# Density, volume per atom and formation energy for crystals of space group Pmn2_1

This table gives the density, volume per atom and formation energy of 9 crystals of space group Pmn2_1. Every value was computed with r2SCAN using GPAW 26.7.0.

\begin{tabular}{lrrr}
\hline
crystal & density (g/cm³) & volume per atom (Å³) & formation energy (eV/atom) \\
\hline
PtRuSiGe & 11.10 & 14.8 & -0.553 \\
Pt2SiGe & 12.90 & 15.8 & -0.572 \\
PtIrGe2 & 13.91 & 15.9 & -0.465 \\
ZrHfSi2 & 7.80 & 17.3 & -0.924 \\
Ag2SiSn & 7.51 & 20.0 & 0.294 \\
Al3AsP2 & 2.83 & 21.3 & -0.710 \\
Al2AsP & 3.05 & 21.7 & -0.690 \\
AgGaS2 & 4.57 & 22.0 & -0.535 \\
ZnCdTe2 & 5.71 & 31.5 & -0.551 \\
\hline
\end{tabular}

At 13.91 g/cm³, the density of PtIrGe2 is the highest listed. Al3AsP2 sits at the other end with 2.83 g/cm³. Across the table, volume per atom mostly falls as density increases, so a higher density tends to mean a smaller volume per atom. For ZnCdTe2 (density 5.71 g/cm³, volume per atom 31.5 Å³) and Al3AsP2 (density 2.83 g/cm³, volume per atom 21.3 Å³), the tendency fails: the higher density belongs to ZnCdTe2, yet its volume per atom is larger. Heavier atoms explain why ZnCdTe2 is denser than Al3AsP2 while having the larger volume per atom. The mean atomic mass is 108.2 u for ZnCdTe2 and 36.3 u for Al3AsP2, and density is this mass divided by the volume per atom. Crystals that contain germanium, 3 in all, reach a mean density of 12.64 g/cm³. The remaining ones come to 5.25 g/cm³.